# Computed minimum direct gap, Poisson's ratio, longitudinal speed of sound and bulk modulus for a set of crystals of three elements

Each row gives the calculated minimum direct gap, Poisson's ratio, longitudinal speed of sound and bulk modulus for one of 11 crystals of three elements. The calculations used r2SCAN, run in the unnamed plane-wave code.

<table>
<tr><th>crystal</th><th>structure</th><th>minimum direct gap (eV)</th><th>Poisson's ratio</th><th>longitudinal speed of sound (km/s)</th><th>bulk modulus (GPa)</th></tr>
<tr><td>GaIn3N4</td><td>P-43m</td><td>0.3</td><td>0.31</td><td>5.9</td><td>151.79</td></tr>
<tr><td>GaInAs2</td><td>P-4m2</td><td>0.3</td><td>0.26</td><td>4.5</td><td>63.95</td></tr>
<tr><td>Si4Ge5Sn</td><td>I-4m2</td><td>0.4</td><td>0.21</td><td>5.9</td><td>77.18</td></tr>
<tr><td>Mg6Te5Se</td><td>C2/m</td><td>1.1</td><td>0.22</td><td>4.6</td><td>51.80</td></tr>
<tr><td>In2MoO6</td><td>P4_2/mnm</td><td>1.3</td><td>0.33</td><td>6.8</td><td>189.78</td></tr>
<tr><td>NaSbO3</td><td>cubic perovskite</td><td>1.6</td><td>0.23</td><td>8.0</td><td>181.16</td></tr>
<tr><td>Ca2In2O5</td><td>C2/c</td><td>1.7</td><td>0.31</td><td>5.9</td><td>116.94</td></tr>
<tr><td>Mg3ZnO4</td><td>P2/m</td><td>3.7</td><td>0.22</td><td>8.6</td><td>172.92</td></tr>
<tr><td>MgTiO3</td><td>R-3</td><td>4.1</td><td>0.27</td><td>8.9</td><td>178.89</td></tr>
<tr><td>Al5GaN6</td><td>P31m</td><td>4.4</td><td>0.24</td><td>10.0</td><td>208.53</td></tr>
<tr><td>NaMgF3</td><td>Pnma</td><td>8.0</td><td>0.25</td><td>6.7</td><td>77.94</td></tr>
</table>

The longitudinal speed of sound and the minimum direct gap broadly increase together across the table. Compare Mg3ZnO4 and NaMgF3. The longitudinal speed of sound is higher for Mg3ZnO4 (8.6 km/s) than for NaMgF3 (6.7 km/s), while the minimum direct gap is smaller for Mg3ZnO4 (3.7 eV) than for NaMgF3 (8.0 eV).